All values in the table were calculated with PBEsol in the unnamed plane-wave code and give the Debye temperature, volume per atom and density of 17 crystals of three elements.

| crystal | elastic Debye temperature (K) | volume per atom (Å³) | density (g/cm³) |
|---|---|---|---|
| Ni2BC (C2/m) | 555.3 | 7.983 | 7.3 |
| MnPdSb (half-Heusler) | 223.0 | 19.122 | 8.2 |
| ThNi2Si2 (I4/mmm) | 404.9 | 15.479 | 8.7 |
| TaW2Si6 (Fmmm) | 581.3 | 13.686 | 9.7 |
| NiIrGe2 (Pmc2_1) | 350.0 | 14.283 | 11.5 |
| YNbN2 (P6_3/mmc) | 695.2 | 11.895 | 7.3 |
| LiSc2Co (Heusler) | 349.0 | 15.993 | 4.0 |
| TaGaO4 (C2/m) | 444.8 | 12.459 | 7.0 |
| B6SbP5 (P31m) | 873.7 | 12.420 | 3.8 |
| ScZnCu (Cmcm) | 354.4 | 15.654 | 6.1 |
| W2MoSi6 (C222) | 591.6 | 13.278 | 8.8 |
| Fe2Ni4Pt3 (C2/m) | 379.0 | 12.303 | 14.0 |
| LuCo4P2 (P4_2/mnm) | 500.8 | 11.838 | 9.5 |
| Sc3AuRu2 (P4/mmm) | 333.7 | 16.771 | 8.8 |
| Ge4Te3Se (R3m) | 253.5 | 25.336 | 6.2 |
| ZrTiC2 (P4/nmm) | 790.1 | 11.419 | 5.9 |
| NbPt2Mo5 (P-4m2) | 365.6 | 15.492 | 12.9 |

In general, the volume per atom is smaller for crystals whose Debye temperature is higher. One exception is B6SbP5, whose Debye temperature (873.7 K) is higher than that of Ni2BC (555.3 K) while its volume per atom (12.420 Å³) is larger than that of Ni2BC (7.983 Å³). The Debye temperature ranges from 223.0 K for MnPdSb to 873.7 K for B6SbP5.